# Work function and density of states near the Fermi level of films with (001) faces

The work function and density of states near the Fermi level of 16 films with (001) faces were computed at the PBE level with CP2K. The table below collects the results. These calculations started from structures that had already been relaxed with PBEsol.

| crystal | crystal structure | film | work function (eV) | DOS within 0.2 eV of the Fermi level (states/eV per atom) |
|---|---|---|---|---|
| Rh(001) | fcc | 3.8 Å | 5.268 | 2.24 |
| NiB(001) | Cmcm | 7.4 Å | 5.097 | 0.33 |
| CoNiSi4(001) | C2/m | 12.9 Å | 4.961 | 0.36 |
| VO2(001) | rutile | 5.6 Å | 4.937 | 0.45 |
| NiPdSi2(001) | P2_1 | 4.6 Å | 4.749 | 0.39 |
| Co2P(001) | Pnma | 6.5 Å | 4.691 | 1.36 |
| MgMnS2(001) | – | 10 Å, Mn at the surface | 4.282 | 0.09 |
| HfC(001) | rock salt | 9.2 Å | 3.969 | 0.15 |
| TiSi2(001) | – | 8 Å, Ti at the surface | 3.832 | 0.77 |
| Ta2NbC3(001) | I4/mmm | 20.0 Å | 3.823 | 0.30 |
| ZrC(001) | rock salt | 7.0 Å | 3.801 | 0.19 |
| WMo2(001) | I4/mmm | 9.4 Å | 3.799 | 0.93 |
| ZrNb(001) | P2_1/m | 17.0 Å | 3.435 | 1.33 |
| Ti2N(001) | rutile | 6.0 Å | 2.868 | 1.01 |
| LuS(001) | rock salt | 8.0 Å | 2.313 | 0.30 |
| ZrN(001) | rock salt | 20.5 Å | 2.264 | 0.34 |

The calculated density of states near the Fermi level was highest for Rh(001) (2.24 states/eV per atom) and lowest for MgMnS2(001) (0.09 states/eV per atom). No clear relation between density of states near the Fermi level and work function was seen in this table. The 3 crystals that contain carbon had a mean density of states near the Fermi level of 0.21 states/eV per atom, the others one of 0.76 states/eV per atom.